For 13 crystals of space group Cm, we report the formation energy, band gap and volume per atom as obtained from calculations with PBEsol, run in VASP.

| crystal | formation energy (eV/atom) | band gap (eV) | volume per atom (Å³) |
|---|---|---|---|
| Si6Ge5Sn5 | 0.1267 | 0.00 | 24.960 |
| Cu3Sn2Sb2 | 0.0168 | 0.00 | 19.714 |
| In3Ag5S4 | -0.0174 | 0.00 | 24.973 |
| Cu6SeS5 | -0.2225 | 0.00 | 16.692 |
| Ge3SnSe4 | -0.2877 | 0.00 | 22.955 |
| Al3Ga2In3P7N | -0.3292 | 0.00 | 20.626 |
| Al4GaInP6 | -0.4779 | 1.45 | 21.136 |
| Hf2TiVSi8 | -0.5618 | 0.00 | 14.652 |
| CoPt3Si4 | -0.7349 | 0.00 | 13.976 |
| Mg3Zn6Cd3Se8S4 | -0.7956 | 1.14 | 23.572 |
| TiCrCO | -1.3295 | 0.00 | 9.332 |
| Zr3Ti3C2N4 | -1.5862 | 0.00 | 10.854 |
| SrCaH4C2Cl2O6 | -1.7572 | 3.54 | 12.276 |

Of all entries, Si6Ge5Sn5 has the highest formation energy, at 0.1267 eV/atom, while SrCaH4C2Cl2O6 has the lowest formation energy, at -1.7572 eV/atom. As a rule, though not without exceptions, the crystals whose formation energy is higher are also those whose volume per atom is larger. Set against Mg3Zn6Cd3Se8S4, Cu6SeS5 breaks the pattern: with -0.2225 eV/atom its formation energy is higher than the -0.7956 eV/atom of Mg3Zn6Cd3Se8S4, but with 16.692 Å³ its volume per atom is smaller than the 23.572 Å³ of Mg3Zn6Cd3Se8S4. The mean formation energy is -1.5576 eV/atom among the 3 crystals that contain carbon and -0.3283 eV/atom among the rest.